The table lists the volume per atom and density of 7 crystals of space group P3m1, calculated with PBEsol in VASP. The mean atomic mass follows directly from the formula.

```
crystal	volume per atom (Å³)	density (g/cm³)	mean atomic mass (u)
Al3Ga3As4P2	21.9	4.11	54.31
Sr4Li4Al3Sn	27.6	2.90	48.16
Al5InSb6	30.2	4.50	81.69
TaNb3Ni8	12.5	10.31	77.43
TiTa4NbC6	10.8	11.99	78.05
NiCuSe2	18.0	6.47	70.05
Si3Sn5	28.6	4.92	84.73
```

The largest volume per atom belongs to Al5InSb6 (30.2 Å³), the smallest to TiTa4NbC6 (10.8 Å³). Broadly, density and volume per atom run opposite, so a higher density usually means a smaller volume per atom.

Al5InSb6 goes against this: its density is higher than that of Sr4Li4Al3Sn (4.50 g/cm³ against 2.90 g/cm³), yet its volume per atom is larger (30.2 Å³ against 27.6 Å³). Although Al5InSb6 has the larger volume per atom, its mean atomic mass of 81.69 u, against 48.16 u for Sr4Li4Al3Sn, makes it the denser of the two. The same holds for Si3Sn5 relative to Al3Ga3As4P2: with 4.92 g/cm³ against 4.11 g/cm³, Si3Sn5 has the higher density, and its volume per atom is nevertheless larger, at 28.6 Å³ against 21.9 Å³. Larger volume per atom, yet higher density: the atoms of Si3Sn5 are heavier on average than those of Al3Ga3As4P2 (84.73 u against 54.31 u).